**Calculated change in volume per atom and maximum gap near the Fermi level of mercury-doped crystals**

In a series of unnamed-code calculations with r2SCAN, the change in volume per atom and maximum gap near the Fermi level were determined for 16 mercury-doped crystals, and the table summarizes the outcome.

```
crystal     crystal structure                                                               defect  change in volume (%)  max. gap near the Fermi level (eV)
Li2O             antifluorite                                           Hg-doped, cell of 48 atoms                   6.6                               2.258
LiNbO3                    R-3                                           Hg-doped, cell of 40 atoms                   5.2                               3.114
ZnMoO4                   P2/c                                           Hg-doped, cell of 24 atoms                   5.1                               2.229
AuPS4                     I-4                                           Hg-doped, cell of 24 atoms                   3.0                               0.974
AlGa2In3N6                 Cm                                           Hg-doped, cell of 36 atoms                   2.3                               0.429
ZnAg2SiO4                  Pc                                           Hg-doped, cell of 32 atoms                   2.1                               0.728
ZnTe                   P6_422                                           Hg-doped, cell of 24 atoms                   1.8                               0.738
GaInP2                 Pmn2_1                                           Hg-doped, cell of 32 atoms                   1.2                               1.295
Mg2ZnSe2S              Cmc2_1                                           Hg-doped, cell of 48 atoms                   1.1                               2.880
Cd2AgCCl                 P4mm                                           Hg-doped, cell of 30 atoms                   1.1                               1.036
Al2Os                  I4/mmm  Hg-doped, −1.6% biaxial strain in the (001) plane, cell of 48 atoms                   0.8                               0.349
SrCl2                fluorite                                           Hg-doped, cell of 48 atoms                   0.1                               3.592
InP                  wurtzite                                           Hg-doped, cell of 48 atoms                  -0.1                               1.017
CdP2                   Pna2_1                                           Hg-doped, cell of 24 atoms                  -0.2                               1.593
InAgSe2                 I-42d                                           Hg-doped, cell of 40 atoms                  -0.2                               0.346
ScTlS2               P6_3/mmc                                           Hg-doped, cell of 32 atoms                  -0.4                               1.065
```

The values of change in volume per atom give no useful indication of the maximum gap near the Fermi level within this set of crystals.